Results for zinc interstitials: defect formation energy and gap between filled and empty levels

VASP was used to calculate defect formation energy and gap between filled and empty levels at the PBE level for 15 zinc interstitials, and the table reports the values obtained.

```
crystal      crystal structure                                                                      defect  defect formation energy (eV)  gap between filled and empty levels (eV)
Mg3ZnO4                  P-6m2                                           Zn interstitial, cell of 33 atoms                         5.232                                     1.589
Zn2SiO4                  I-42d                                           Zn interstitial, cell of 29 atoms                         4.159                                     1.049
Zn2Al3InO8                  Cm                                           Zn interstitial, cell of 29 atoms                         4.594                                     0.888
Zn3Cd2S5                   R3m                                           Zn interstitial, cell of 31 atoms                         2.228                                     0.751
ZnS                zinc blende                                           Zn interstitial, cell of 33 atoms                         3.726                                     0.744
KZnP                  P6_3/mmc   Zn interstitial, −1% biaxial strain in the (0001) plane, cell of 25 atoms                         2.258                                     0.551
Mg2Zn2CdO5                 R3m                                           Zn interstitial, cell of 31 atoms                         2.623                                     0.499
ZnTe               zinc blende                                           Zn interstitial, cell of 33 atoms                         2.925                                     0.342
Zn2Cd4Se3S3               P3m1                                           Zn interstitial, cell of 37 atoms                         1.762                                     0.318
ZnSe               zinc blende                                           Zn interstitial, cell of 33 atoms                         4.045                                     0.141
Mg3ZnS4                  Pm-3m                                           Zn interstitial, cell of 33 atoms                         2.044                                     0.093
Zn5CdO6                   P3m1                                           Zn interstitial, cell of 37 atoms                         1.446                                     0.000
Zn2Ni3O8                P6_3mc                                           Zn interstitial, cell of 27 atoms                        -1.739                                     0.000
ZnCdO2                      Cm  Zn interstitial, +3% biaxial strain in the (10-10) plane, cell of 37 atoms                         0.598                                     0.000
MgZn4O5                    R3m                                           Zn interstitial, cell of 31 atoms                         3.492                                     0.000
```

Defect formation energy ranges from -1.739 eV for the Zn interstitial in Zn2Ni3O8 to 5.232 eV for the Zn interstitial in Mg3ZnO4. The data show a tendency for a larger gap between filled and empty levels to go with a higher defect formation energy. The tendency does not hold for the Zn interstitial in Zn3Cd2S5 compared with the Zn interstitial in ZnSe. Although the gap between filled and empty levels of the Zn interstitial in Zn3Cd2S5 is larger (0.751 eV against 0.141 eV), its defect formation energy, 2.228 eV, is lower than the 4.045 eV of the Zn interstitial in ZnSe. All defects are treated as neutral, with energies given for exchange of atoms with the pure elements.